Band gaps for a set of crystals that contain oxygen

Calculations with LDA (VWN) in FLEUR gave the band gaps of 9 crystals that contain oxygen, which are listed here. The geometries used here had been relaxed with PBE. The column of mean atomic mass follows from composition alone.

```
crystal    structure  mean atomic mass (u)  band gap (eV)
MgO        rock salt                  20.2          4.364
Na2PtO3         Fddd                  48.2          1.375
Ti2SnPbO6     P4/mmm                  51.8          1.270
LuAlO3        I4/mcm                  50.0          3.924
La2ScAlO6     P4/mmm                  44.6          2.915
CoBiO3          P4mm                  63.2          0.000
SrHfAl2O6        R32                  41.6          3.537
KNbO3           Amm2                  36.0          2.148
Ba2NbRuO6     P4/mmm                  56.5          0.000
```

The 3 crystals that contain aluminium have a mean band gap of 3.459 eV, the others one of 1.526 eV. The band gap is mostly smaller where the mean atomic mass is higher, though not in every case. The tendency does not hold for LuAlO3 and KNbO3. The mean atomic mass of LuAlO3 is higher, 50.0 u against 36.0 u, but its band gap, 3.924 eV, is larger than that of KNbO3, 2.148 eV.